### Point defects in crystals that contain selenium: defect formation energy and maximum shift of a host atom

For 12 point defects in crystals that contain selenium, we calculated the defect formation energy and maximum shift of a host atom with SevenNet-l3i5, using SevenNet 0.13.0. The results are collected in the table below.

```
crystal	crystal structure	defect	defect formation energy (eV)	max. shift of a host atom (Å)
ZrHfSe4	–	Hf-on-Zr antisite, sheet, cell of 36 atoms	-0.06	0.02
GaInTeSe	–	Se-on-Te antisite, sheet, cell of 36 atoms	-0.39	0.08
CaSe	rock salt	Ca vacancy, cell of 31 atoms	1.54	0.08
AgSnSe2	R-3m	Ag-on-Sn antisite, cell of 28 atoms	0.71	0.08
Zn3Be2SeS4	R3m	Se-on-S antisite (site 2 of 4), cell of 40 atoms	0.52	0.10
Sb4Te5Se	Cm	Te-on-Sb antisite (site 3 of 4), cell of 30 atoms	0.57	0.10
Zn5Se2S3	R3m	S-on-Se antisite (site 1 of 2), cell of 30 atoms	-0.24	0.11
CdHgSeS	R3m	F interstitial, cell of 29 atoms	-2.05	0.18
Sb2Se3	–	Se-on-Sb antisite, sheet, cell of 35 atoms	0.53	0.19
Zn2SeS	P3m1	F interstitial, +3% biaxial strain in the (0001) plane, cell of 37 atoms	-1.65	0.23
Ti3SnSe8	–	Se vacancy (next to 3 Ti), sheet, cell of 35 atoms	0.62	0.55
TiSnSeS3	Ima2	Sn vacancy, cell of 23 atoms	2.43	1.83
```

The largest maximum shift of a host atom belongs to the Sn vacancy in TiSnSeS3, at 1.83 Å. The smallest belongs to the Hf-on-Zr antisite in ZrHfSe4, at 0.02 Å. In this table, the defect formation energy and the maximum shift of a host atom show no clear relation. Averaged over the 3 crystals that contain tin, the maximum shift of a host atom is 0.82 Å. For the rest it is 0.12 Å. The defect energies are given for neutral defects, with atoms exchanged with the pure elements.